**Values of defect formation energy and gap between filled and empty levels obtained for point defects in crystals that contain beryllium**

This section records the defect formation energy and gap between filled and empty levels calculated for 14 point defects in crystals that contain beryllium. All values came from PBEsol calculations carried out in VASP 6.6.1.

```
crystal,crystal structure,defect,defect formation energy (eV),gap between filled and empty levels (eV)
Be2Hg5Te7,R3m,"Te vacancy (site 1 of 7), cell of 41 atoms",1.4,0.000
BeO,wurtzite,"Be vacancy, cell of 35 atoms",8.8,0.000
NaBeSb,P6_3/mmc,"Sb-on-Be antisite, −1.6% biaxial strain in the (0001) plane, cell of 24 atoms",1.6,0.000
Be2SiGeAs4,I-4,"Si vacancy, cell of 39 atoms",3.5,0.000
BeCdSn2As4,I-42m,"Be vacancy, cell of 31 atoms",1.8,0.000
Zn5Be2Se3S4,R3m,"Zn interstitial, cell of 57 atoms",3.6,0.000
BeSe,wurtzite,"Be vacancy, −3% biaxial strain in the (0001) plane, cell of 35 atoms",1.6,0.000
Be4TeSe3,P-43m,"Be interstitial, cell of 33 atoms",3.7,0.602
ZnBeTeSe,Pmm2,"Te vacancy, cell of 31 atoms",2.7,1.550
Na2Be3S4,P-6m2,"S vacancy (3-fold site), cell of 26 atoms",5.2,1.811
BeCdSeS,Pmm2,"S vacancy, cell of 31 atoms",2.6,1.888
CsBe2BO3F2,R32,"Be interstitial, cell of 37 atoms",3.3,2.501
ZnBe3O4,I-42m,"Zn-on-Be antisite (site 2 of 2), +0.5% biaxial strain in the (001) plane, cell of 32 atoms",3.0,3.965
BeSO4,I-4,"Be interstitial, cell of 31 atoms",0.1,4.490
```

The highest defect formation energy in the table was that of the Be vacancy in BeO (8.8 eV), and the lowest was that of the Be interstitial in BeSO4 (0.1 eV). Knowing the gap between filled and empty levels of a crystal in this table gave little indication of its defect formation energy.

The defects carried no charge, and their energies were taken relative to the pure elements with which atoms were exchanged.